Consider the 17 crystals of space group R3c in the table below, whose lattice parameter c and Debye temperature have been obtained from PBE calculations run in VASP.

```
crystal  c (Å)  elastic Debye temperature (K)
MgTiO3   13.89                          682.5
CrFeO3   13.62                          642.2
ScInO3   14.64                          505.2
ScAlO3   13.31                          762.6
LiTaO3   13.93                          509.0
MgPbO3   14.56                          421.2
GaInS3   17.33                          258.8
LuGaO3   13.92                          405.4
HfZnO3   14.46                          448.0
NaNbO3   13.90                          453.3
MgSiO3   12.57                          959.9
NiBiO3   13.41                          364.4
AlInO3   13.52                          599.9
TaAgS3   17.22                          208.1
LuYO3    14.98                          422.6
YGaO3    13.70                          479.5
LiNbO3   14.00                          530.3
```

The Debye temperature and the lattice parameter c tend to move in opposite directions: where the Debye temperature is higher, the lattice parameter c is usually smaller. LiNbO3 and NiBiO3 go against this tendency. LiNbO3 has the higher Debye temperature (530.3 K against 364.4 K), yet its lattice parameter c is larger: 14.00 Å against 13.41 Å. The Debye temperature ranges from 208.1 K for TaAgS3 up to 959.9 K for MgSiO3. Among the crystals, 3 contain magnesium. Their mean Debye temperature is 687.9 K, against 470.7 K for the others.